**Calculated bulk modulus, formation energy, Debye temperature and mean nearest-neighbour distance for crystals that contain zinc**

For 8 crystals that contain zinc, SevenNet-l3i5 calculations in SevenNet 0.13.0 yield the bulk modulus, formation energy, Debye temperature and mean nearest-neighbour distance shown in the table.

\begin{tabular}{lrrrr}
\hline
crystal & bulk modulus (GPa) & formation energy (eV/atom) & elastic Debye temperature (K) & mean nearest-neighbour distance (Å) \\
\hline
HfZn2SnO6 (R3) & 163.17 & -2.0809 & 450 & 2.02 \\
Mg4ZnO5 (R-3m) & 145.14 & -2.4198 & 705 & 2.13 \\
ZnIn2O4 (spinel) & 140.88 & -1.5199 & 420 & 2.10 \\
MgZnCd2Hg2O6 (Cm) & 94.96 & -1.0410 & 231 & 2.10 \\
ZnNiSn2 (P-3m1) & 64.49 & -0.1802 & 210 & 2.60 \\
ZnPb3S4 (Pm-3m) & 55.41 & -0.4243 & 231 & 2.92 \\
ZnTe (P6\_422) & 49.31 & -0.3319 & 202 & 2.72 \\
Zn5Te4S (R3m) & 47.66 & -0.5076 & 214 & 2.58 \\
\hline
\end{tabular}

In general, where the Debye temperature is higher, the bulk modulus is higher too. One exception is Mg4ZnO5 compared with HfZn2SnO6. Its Debye temperature is higher (705 K against 450 K), while its bulk modulus is lower (145.14 GPa against 163.17 GPa).